## Band gap and effective electron mass for a set of crystals of four elements

We computed the band gap and effective electron mass of 9 crystals of four elements with PBEsol in VASP. The values are listed below. The crystal structures used here had been relaxed beforehand with PBE. The column with the mean atomic mass contains no calculated values. These follow from the formula of each crystal.

| crystal | structure | mean atomic mass (u) | band gap (eV) | electron mass (mₑ) |
|---|---|---|---|---|
| SrHfAl2O6 | Imm2 | 42 | 3.95 | 1.2 |
| Sn3PO4F3 | R3 | 46 | 3.79 | 0.9 |
| CaHfAl2O6 | R32 | 37 | 3.73 | 0.7 |
| Sr2ZrSnO6 | P4/mbm | 48 | 2.62 | 0.4 |
| K2AlAgCl6 | Fm-3m | 43 | 2.07 | 0.3 |
| Al2GaInN4 | Cm | 37 | 1.73 | 0.2 |
| BaAl2SnO6 | R3 | 41 | 1.70 | 0.3 |
| Li4Ag4S3O | Imm2 | 48 | 1.27 | 0.4 |
| ZnCdGeO4 | Pmma | 45 | 0.54 | 0.2 |

- In most cases, a larger band gap goes together with a larger effective electron mass.
- The trend does not hold for K2AlAgCl6 and Li4Ag4S3O. Although K2AlAgCl6 has the larger band gap of the two (2.07 eV against 1.27 eV), its effective electron mass is smaller than that of Li4Ag4S3O (0.3 mₑ against 0.4 mₑ).
- The band gap ranges from 0.54 eV for ZnCdGeO4 to 3.95 eV for SrHfAl2O6.

With PBEsol, calculated band gaps tend to be smaller than measured values.